### Computed density of states near the Fermi level and formation energy for crystals that contain lanthanum

Below are 8 crystals that contain lanthanum. Their density of states near the Fermi level and formation energy were calculated with PBE. The program was Quantum ESPRESSO 7.5. The mean atomic mass comes from the formula alone. No calculation was needed for it.

```json
[
  {"crystal": "CsLaBi", "structure": "I4/mmm", "DOS within 0.2 eV of the Fermi level (states/eV per atom)": 0.635, "mean atomic mass (u)": 160, "formation energy (eV/atom)": -0.56},
  {"crystal": "La2GaCd", "structure": "Amm2", "DOS within 0.2 eV of the Fermi level (states/eV per atom)": 1.040, "mean atomic mass (u)": 115, "formation energy (eV/atom)": -0.39},
  {"crystal": "La3AlB", "structure": "Pm-3m", "DOS within 0.2 eV of the Fermi level (states/eV per atom)": 1.020, "mean atomic mass (u)": 91, "formation energy (eV/atom)": -0.02},
  {"crystal": "LiLaNi", "structure": "P-62m", "DOS within 0.2 eV of the Fermi level (states/eV per atom)": 0.620, "mean atomic mass (u)": 68, "formation energy (eV/atom)": -0.16},
  {"crystal": "LaSn2PbO6", "structure": "R32", "DOS within 0.2 eV of the Fermi level (states/eV per atom)": 0.137, "mean atomic mass (u)": 68, "formation energy (eV/atom)": -1.82},
  {"crystal": "CaLaSn2O6", "structure": "R32", "DOS within 0.2 eV of the Fermi level (states/eV per atom)": 0.116, "mean atomic mass (u)": 51, "formation energy (eV/atom)": -2.23},
  {"crystal": "LaCrSO2", "structure": "P4/mmm", "DOS within 0.2 eV of the Fermi level (states/eV per atom)": 0.357, "mean atomic mass (u)": 51, "formation energy (eV/atom)": -1.97},
  {"crystal": "LaScH4", "structure": "R-3m", "DOS within 0.2 eV of the Fermi level (states/eV per atom)": 0.322, "mean atomic mass (u)": 31, "formation energy (eV/atom)": -0.57}
]
```

La2GaCd has the highest density of states near the Fermi level, with 1.040 states/eV per atom. CaLaSn2O6 has the lowest, with 0.116 states/eV per atom. Crystals with a higher density of states near the Fermi level mostly have a higher formation energy as well. The tendency does not hold for CsLaBi and LiLaNi. The density of states near the Fermi level of CsLaBi is 0.635 states/eV per atom, that of LiLaNi is 0.620 states/eV per atom. The formation energy of CsLaBi is −0.56 eV/atom, that of LiLaNi is −0.16 eV/atom, so it is lower for CsLaBi. Split the table into two groups. The 3 crystals that contain oxygen have a mean density of states near the Fermi level of 0.203 states/eV per atom. The rest have a mean of 0.727 states/eV per atom.